### A table of maximum atomic spin moment, degree of spin polarisation near the Fermi level and density of states near the Fermi level for crystals that contain iron

For 8 crystals that contain iron, the maximum atomic spin moment, degree of spin polarisation near the Fermi level and density of states near the Fermi level given below were calculated with vdW-DF-cx in VASP. Structural relaxation preceded these calculations and used PBEsol. The mean atomic mass is independent of the calculations, being determined by the formula.

| crystal | structure | max. spin moment of an atom (μB) | mean atomic mass (u) | degree of spin polarisation (%) | DOS within 0.2 eV of the Fermi level (states/eV per atom) |
|---|---|---|---|---|---|
| FeMoSi2 | P2_1 | 0.16 | 52 | 2.4 | 0.8 |
| MnFeCo | P3m1 | 0.58 | 57 | 1.4 | 1.4 |
| AlFe3 | Fm-3m | 2.32 | 49 | 38.6 | 0.9 |
| FeCo2Ni | P4/mmm | 2.36 | 58 | 63.0 | 1.2 |
| Fe3Co3Ni2 | Pmmm | 2.56 | 58 | 43.7 | 1.0 |
| Fe3Co3Pt2 | Pmmm | 2.69 | 92 | 43.8 | 1.1 |
| FeCo | CsCl type | 2.72 | 57 | 62.1 | 0.9 |
| MnFeNi5Pt | P4/mmm | 3.28 | 75 | 30.9 | 0.8 |

At the top of the maximum atomic spin moment scale stands MnFeNi5Pt with 3.28 μB, at the bottom FeMoSi2 with 0.16 μB. Ordered by mean atomic mass, the crystals fall roughly into the same order of maximum atomic spin moment. One departure from this trend concerns FeCo2Ni and FeCo. Although the mean atomic mass of FeCo2Ni is higher (58 u versus 57 u), its maximum atomic spin moment is smaller (2.36 μB versus 2.72 μB). The mean atomic mass is 57 u for MnFeCo and 58 u for Fe3Co3Ni2, nearly equal, whereas the maximum atomic spin moment is clearly different at 0.58 μB and 2.56 μB respectively. Crystals that contain nickel, 3 in number, average 2.73 μB in maximum atomic spin moment, while the remainder average 1.69 μB.